## Computed surface energy, ionisation energy and band gap of films that contain magnesium

The following table summarizes calculated surface energy, ionisation energy and band gap for 10 films that contain magnesium. The calculations employed PBE as implemented in VASP 6.6.1.

```
crystal,crystal structure,film,surface energy (J/m²),ionisation energy (eV),band gap (eV)
MgZnF4(100),P-42_1m,9.5 Å,0.527,8.915,4.54
MgWO4(010),P2/c,17.3 Å,0.473,6.952,3.42
MgHg2SeS2(11-20),P3m1,4.3 Å,0.125,5.927,2.15
MgCd4Se5(11-20),R3m,8.7 Å,0.289,5.824,1.55
MgZnTe2(11-20),P3m1,4.5 Å,0.204,5.801,2.75
Mg2ZnTe2S(11-20),P3m1,8.7 Å,0.152,5.722,1.96
MgZn2HgO4(11-20),P3m1,8.4 Å,0.643,5.655,0.77
MgZn2O3(11-20),P3m1,4.9 Å,1.055,5.652,1.91
MgZnCdTe3(11-20),P3m1,9.1 Å,0.225,5.455,1.77
Mg2AsI(11-20),R3m,4.4 Å,0.255,5.230,1.89
```

Within this table, no clear relation between the band gap and the surface energy is apparent. For the 3 entries that contain oxygen, the mean surface energy amounts to 0.724 J/m², as against 0.254 J/m² for the rest. The surface energy ranges from 0.125 J/m² for MgHg2SeS2(11-20) to 1.055 J/m² for MgZn2O3(11-20). Although MgZn2O3(11-20) and Mg2AsI(11-20) have nearly the same band gap (1.91 eV and 1.89 eV), their surface energy differs clearly, at 1.055 J/m² and 0.255 J/m².